A comparison of ionisation energy and electron affinity in sheets that contain selenium

In the following table, 8 sheets that contain selenium are compared by their ionisation energy and electron affinity. These values come from calculations with r2SCAN+rVV10 in the unnamed code. A separate method, PBE+D3(BJ), was used to relax the crystal structures before these calculations were made.

```
crystal            form  ionisation energy (eV)  electron affinity (eV)
Re3Se4Cl       2 layers                     6.6                   5.314
Hf4Se3S5       2 layers                     6.2                   5.263
InSe           2 layers                     5.9                   4.509
Ga3SeS2        3 layers                     5.8                   3.876
Zr3HfSe8       2 layers                     5.8                   5.261
Ga3Te2Se   single layer                     5.4                   3.478
Sb2Se3     single layer                     5.4                   4.319
BiSbTe2Se      2 layers                     5.1                   4.438
```

The highest ionisation energy is found for Re3Se4Cl and the lowest for BiSbTe2Se, with values of 6.6 eV and 5.1 eV. The ionisation energy and the electron affinity seem to follow each other: in most cases, a crystal with a higher ionisation energy also has a larger electron affinity. Ga3SeS2 and BiSbTe2Se go against this tendency. Ga3SeS2 has the higher ionisation energy of the two (5.8 eV against 5.1 eV), but its electron affinity (3.876 eV) is smaller than that of BiSbTe2Se (4.438 eV).